# Lattice parameter a, density and density of states near the Fermi level of crystals with the antifluorite structure

For 7 crystals with the antifluorite structure, the lattice parameter a, density and density of states near the Fermi level were calculated with MS2 in VASP 6.6.1 and collected in the table below.

| crystal | a (Å) | density (g/cm³) | DOS within 0.2 eV of the Fermi level (states/eV per atom) |
|---|---|---|---|
| Al2Ni | 5.63 | 4.197 | 0.42 |
| Al2Pt | 5.89 | 8.079 | 0.38 |
| Ga2Pt | 5.90 | 10.820 | 0.37 |
| In2Pt | 6.36 | 10.963 | 0.37 |
| In2Au | 6.52 | 10.232 | 0.33 |
| Hg2Ge | 6.56 | 11.155 | 0.35 |
| In2Bi | 7.35 | 7.343 | 0.65 |

- Where the density of states near the Fermi level was higher, the density was mostly lower.
- Not every pair followed it. In2Pt had a higher density of states near the Fermi level than In2Au (0.37 states/eV per atom against 0.33 states/eV per atom), but a density of 10.963 g/cm³, which was higher than the 10.232 g/cm³ of In2Au.
- The density was highest for Hg2Ge and lowest for Al2Ni, with values of 11.155 g/cm³ and 4.197 g/cm³.